The table lists the shear modulus and mean nearest-neighbour distance of 11 crystals that contain germanium, calculated with SevenNet-0 in SevenNet 0.13.0.

| crystal | shear modulus (GPa) | mean nearest-neighbour distance (Å) |
|---|---|---|
| GeC7 (P-43m) | 209.10 | 1.613 |
| Zr2Hf2SiGe3O16 (P-4m2) | 81.61 | 1.800 |
| MgZrCdGeO6 (R3) | 74.89 | 1.992 |
| Lu2SiGeO7 (Pm) | 57.46 | 1.772 |
| Si5Ge3SnC3 (Cm) | 36.40 | 2.052 |
| ThGeTe (I4/mmm) | 28.00 | 3.104 |
| LuVGe4 (F222) | 25.43 | 2.726 |
| Ti2NiPtGe2 (P-4m2) | 24.84 | 2.491 |
| Sc2Ge2Te5 (Cm) | 18.30 | 2.842 |
| Ba2GeTe3 (P-3m1) | 17.06 | 3.325 |
| CrFeCoGe (F-43m) | 10.64 | 2.473 |

In most cases, the crystals with the higher shear modulus have the smaller mean nearest-neighbour distance. Exceptions exist. For ThGeTe, the shear modulus is 28.00 GPa and the mean nearest-neighbour distance 3.104 Å, for CrFeCoGe they are 10.64 GPa and 2.473 Å, so the shear modulus of ThGeTe is higher while its mean nearest-neighbour distance is larger. At 209.10 GPa, the shear modulus of GeC7 is the highest in the table. At 10.64 GPa, that of CrFeCoGe is the lowest.